For 14 crystals that contain silicon the calculated mean nearest-neighbour distance and density are given below. The calculations used PBEsol and were run in GPAW. The mean atomic mass needs no calculation, since it follows from the formula of each crystal.

```
crystal      structure  mean atomic mass (u)  mean nearest-neighbour distance (Å)  density (g/cm³)
Ge2SiN4             Cc                  32.8                               1.7888              5.0
Si5C3               Cm                  22.1                               1.8483              2.9
Si14GeSn          Amm2                  36.5                               2.3660              2.9
Mo4SiGe7            Pm                  76.7                               2.5660              8.3
Si7Ge             P3m1                  33.7                               2.3612              2.7
ZrW3Si4           Pmm2                  94.4                               2.5474             10.2
SiGe7Sn4          P3m1                  84.3                               2.5243              5.3
CoNi3Si2Ge2       P4mm                  54.6                               2.3536              7.6
TaNbSi            P3m1                 100.6                               2.5431              9.7
ZrHfTa2Si4        Pmmm                  93.0                               2.6245              9.5
Y3TlSi           Pm-3m                  99.8                               2.8701              5.6
Hf4Ta5VSi6          P3                 114.9                               2.6089             11.7
Ru2SiGe         P2_1/m                  75.7                               2.4479              9.0
Ti2SiGe3          C222                  57.0                               2.5780              6.3
```

In most pairs of crystals, the one with the higher mean atomic mass also has the larger mean nearest-neighbour distance. The tendency does not hold for SiGe7Sn4 and Ti2SiGe3. Although SiGe7Sn4 has the higher mean atomic mass, 84.3 u compared with 57.0 u, its mean nearest-neighbour distance of 2.5243 Å is smaller than the 2.5780 Å of Ti2SiGe3. TaNbSi and ZrHfTa2Si4 form another exception: TaNbSi has the higher mean atomic mass (100.6 u against 93.0 u), yet its mean nearest-neighbour distance, 2.5431 Å, is smaller than the 2.6245 Å of ZrHfTa2Si4. Y3TlSi has the largest mean nearest-neighbour distance here, at 2.8701 Å, and Ge2SiN4 the smallest, at 1.7888 Å.